The band gaps shown here for 14 crystals that contain zinc were obtained by calculation, with HSE06@PBE as the method and GPAW 26.7.0 as the program. Before these calculations, the structures had been relaxed with a different method, PBE. The mean atomic mass comes straight from the formula and is not an outcome of the calculations.

```
crystal      structure  mean atomic mass (u)  band gap (eV)
Mg3ZnO4          P-6m2                  25.3          4.007
MgZnSe2          P-4m2                  61.9          2.644
Zn3HgS4           P3m1                  65.6          1.755
MgZn5Hg2Te8       P3m1                 110.8          1.032
ZnPdO2            Pmna                  50.9          2.681
ZnSiN2             R3m                  30.4          2.057
MgZn3Sn2O8        R-3m                  41.8          2.391
Zn4Se3O          P-43m                  64.3          1.194
Zn3SO2            Imm2                  43.4          1.589
Mg2ZnGeO4         P2/m                  31.3          2.706
Mg6ZnGeSe8        C2/m                  57.2          1.228
MgZn2O3          I-4m2                  33.8          3.113
Zn2P2O7           C2/m                  27.7          5.594
Zn2CdTeS2         Imm2                  72.5          1.218
```

The mean atomic mass and the band gap tend to run against each other. Where the mean atomic mass is higher, the band gap is mostly smaller. MgZnSe2 does not fit this tendency: its mean atomic mass is higher than that of Zn3SO2 (61.9 u against 43.4 u), yet its band gap is larger (2.644 eV against 1.589 eV). Grouping by whether they contain oxygen, we find a mean band gap of 2.909 eV for the 8 that do and 1.656 eV for those that do not. The band gap spans from 1.032 eV for MgZn5Hg2Te8 up to 5.594 eV for Zn2P2O7.